Listed below are 11 crystals of space group Pnma together with their shortest interatomic distances, as calculated with PBEsol in the unnamed code. Unlike the other columns, the mean atomic mass is not calculated but read off from the formula.

| crystal | shortest distance (Å) | mean atomic mass (u) |
|---|---|---|
| Cs2Se | 3.47 | 115 |
| Ga2Au | 2.54 | 112 |
| HfSi | 2.45 | 103 |
| SbSI | 2.50 | 94 |
| MoRuP | 2.29 | 76 |
| HfO2 | 2.12 | 70 |
| CoAs | 2.28 | 67 |
| MnCoSi | 2.23 | 47 |
| NiSi | 2.26 | 43 |
| MnP | 2.24 | 43 |
| YF3 | 2.28 | 36 |

In this set, no crystal exceeds Cs2Se in shortest interatomic distance (3.47 Å), and none falls below HfO2 (2.12 Å). There is a general tendency for the shortest interatomic distance to be larger where the mean atomic mass is higher. One exception is HfO2: its mean atomic mass of 70 u is higher than that of YF3 (36 u), but its shortest interatomic distance, 2.12 Å, is smaller than the 2.28 Å of YF3.